## Calculated values of surface energy and electron affinity, films with (11-20) faces

Below are the surface energy and electron affinity of 10 films with (11-20) faces. All values come from PBE calculations run in Quantum ESPRESSO 7.5.

```
crystal,crystal structure,film,surface energy (J/m²),electron affinity (eV)
LiNbO2(11-20),P6_3/mmc,5.8 Å,2.071,2.84
Ti3Pt3SiGe2(11-20),P3m1,8.4 Å,1.937,4.22
AlGaO3(11-20),R-3,4.9 Å,1.471,4.74
AlGaInN3(11-20),P3m1,8.2 Å,1.411,4.36
AlAuO2(11-20),P6_3/mmc,4.4 Å,1.264,4.08
AlInO3(11-20),R3c,10.4 Å,1.195,4.85
AlIn4As5(11-20),R3m,8.6 Å,0.444,4.06
Tl2CO(11-20),P3m1,3.8 Å,0.435,5.09
MgZnSe2(11-20),P3m1,6.2 Å,0.350,3.52
ZnCdTe2(11-20),R3m,9.0 Å,0.188,3.77
```

At 5.09 eV, the electron affinity of Tl2CO(11-20) is the largest in the set. The electron affinity of LiNbO2(11-20), 2.84 eV, is the smallest. In this set, the electron affinity does not follow the surface energy in any clear way.